I ran AFQMC calculations in the unnamed code with VASP 6.6.1 for 10 crystals with the zinc-blende structure, and the table below gives the bulk modulus, cohesive energy and lattice parameter a that came out of them. Unlike the other columns, the mean atomic mass was not calculated but simply taken from the formula.

```
crystal  mean atomic mass (u)  bulk modulus (GPa)  cohesive energy (eV/atom)   a (Å)
BeO                      12.5                 225                       6.17  3.8154
GeC                      42.3                 193                       5.46  4.5699
BP                       20.9                 170                       5.26  4.5319
BAs                      42.9                 142                       4.63  4.7791
MgO                      20.2                 132                       5.03  4.5726
GaAs                     72.3                  84                       3.39  5.6536
AlAs                     51.0                  79                       3.88  5.6806
InP                      72.9                  77                       3.39  5.8670
MgS                      28.2                  61                       3.98  5.6487
CdTe                    120.0                  46                       2.29  6.5002
```

The bulk modulus tends to move opposite to the lattice parameter a, in the sense that crystals whose lattice parameter a is larger mostly have a lower bulk modulus. AlAs and MgS go against the trend. With a lattice parameter a of 5.6806 Å, AlAs lies above MgS at 5.6487 Å, while its bulk modulus is higher, at 79 GPa against 61 GPa. The highest bulk modulus belongs to BeO and the lowest bulk modulus belongs to CdTe, with values of 225 GPa and 46 GPa. Stepping down the group for the one element that changes does not move the bulk modulus consistently either way, as the series BAs 142 GPa, AlAs 79 GPa, GaAs 84 GPa shows.